A comparison of density of states at the Fermi level, formation energy and volume per atom across crystals of four elements

Using PBE+D3(BJ) in the unnamed plane-wave code, I worked out the density of states at the Fermi level, formation energy and volume per atom for 9 crystals of four elements, and these calculated values make up the table below. The mean atomic mass in the table is not a calculated result, as it follows directly from the chemical formula.

```
crystal	structure	mean atomic mass (u)	DOS at the Fermi level (states/eV per atom)	formation energy (eV/atom)	volume per atom (Å³)
VWSe2S2	P3m1	76	0.244	-0.8024	18.24
TiWSeS3	P3m1	68	0.331	-1.0172	18.40
Ta2CuP3F3	Cm	64	0.341	-1.0324	16.27
TaWSe2S2	P3m1	98	0.486	-0.8598	19.33
NbWSe2S2	P3m1	83	0.487	-0.8719	19.21
TaMoSe2S2	P3m1	83	0.494	-0.9032	19.30
ReWSe2S2	P3m1	99	0.527	-0.4997	18.30
MgTiP2Se6	C2	61	0.572	-0.5400	22.52
HfReSe2S2	P3m1	98	0.595	-0.7605	20.52
```

There is a general tendency for the density of states at the Fermi level to be higher where the volume per atom is larger. TaWSe2S2 and ReWSe2S2 are a case where the tendency fails, since TaWSe2S2 has the larger volume per atom (19.33 Å³ compared with 18.30 Å³) but a density of states at the Fermi level that is lower (0.486 states/eV per atom compared with 0.527 states/eV per atom).